For 13 crystals of four elements, the mean nearest-neighbour distance and formation energy were obtained from SevenNet-0 calculations in SevenNet 0.13.0 and are collected in the following table. The mean atomic mass is included for reference and is derived from the chemical formula rather than from the calculations.

| crystal | mean nearest-neighbour distance (Å) | formation energy (eV/atom) | mean atomic mass (u) |
|---|---|---|---|
| ZrHfTi2O8 (P2) | 1.96 | -3.2575 | 41 |
| Ba2LaNbO6 (C2/m) | 2.21 | -3.0225 | 60 |
| MgSnTeSe (Ima2) | 2.78 | -0.5738 | 87 |
| AlInBiP (R3m) | 2.52 | -0.0977 | 95 |
| ScPb2BiO6 (P4/mmm) | 2.24 | -1.5821 | 76 |
| MnFe2CoNi4 (Pmmm) | 2.47 | 0.0065 | 58 |
| ZrHf2NbO8 (Pmm2) | 2.06 | -3.1694 | 56 |
| Ba2LaTaO6 (R-3) | 2.21 | -3.1424 | 69 |
| Zr2HfTiO8 (P-4m2) | 2.05 | -3.2532 | 45 |
| BaMnCoGe2 (Fdd2) | 2.59 | -0.2931 | 79 |
| NiPdSiGe (Pm) | 2.40 | -0.4684 | 66 |
| CdSiCS (P3m1) | 2.09 | 0.0310 | 46 |
| NaHf2BiO6 (P4mm) | 2.11 | -2.6820 | 68 |

The lowest formation energy is obtained for ZrHfTi2O8, with -3.2575 eV/atom, and the highest for CdSiCS, with 0.0310 eV/atom. In most cases, the formation energy is higher where the mean nearest-neighbour distance is larger. This tendency does not hold for MgSnTeSe and CdSiCS. Although MgSnTeSe has the larger mean nearest-neighbour distance of the two (2.78 Å against 2.09 Å), its formation energy, -0.5738 eV/atom, is lower than that of CdSiCS, 0.0310 eV/atom. The mean nearest-neighbour distance of Ba2LaNbO6 and ScPb2BiO6 is almost the same (2.21 Å and 2.24 Å), but their formation energy differs clearly (-3.0225 eV/atom and -1.5821 eV/atom). It should be kept in mind that such calculations give no indication of whether every one of these crystals can be synthesized. Some are known only on paper.